**Computed minimum direct gaps for a set of crystals that contain oxygen**

This table contains calculated minimum direct gaps for 17 crystals that contain oxygen. Method: r2SCAN. Code: VASP. Before the calculations reported here, each structure was relaxed using PBEsol. The mean atomic mass is fixed by the formula and does not depend on the calculations.

```
crystal                    mean atomic mass (u)  minimum direct gap (eV)
OsSnO (Pmn2_1)                           108.31                     0.64
Ba3Ta2PbO9 (P-3m1)                        75.01                     2.90
PbZrO3 (cubic perovskite)                 69.28                     2.89
GaBiO3 (R3c)                              65.34                     3.75
Ba2In2O5 (Pmm2)                           64.92                     1.96
Ba2TaAlO6 (Fm-3m)                         57.86                     4.12
Ba3Ti2SnO9 (Cmmm)                         51.36                     2.77
La2YScO6 (Amm2)                           50.77                     4.15
La2ScGaO6 (Fm-3m)                         48.85                     3.67
BaSrO4 (Pmn2_1)                           48.16                     3.26
Sc2GaBiO6 (Cm)                            46.46                     2.71
LiPbBO4 (I-4)                             41.28                     2.08
Li16Ta2As8O (R-3)                         40.31                     2.13
AlGaCu2O4 (Pc)                            35.97                     0.55
MgZnGe2O6 (Cm)                            33.09                     2.43
NbAlO4 (P-4m2)                            30.65                     2.60
AlAsO4 (I-4)                              27.65                     5.09
```

No crystal in the table exceeds AlAsO4 in minimum direct gap (5.09 eV), and none falls below AlGaCu2O4 (0.55 eV). Sorting by mean atomic mass does not bring the values of minimum direct gap into any recognizable order.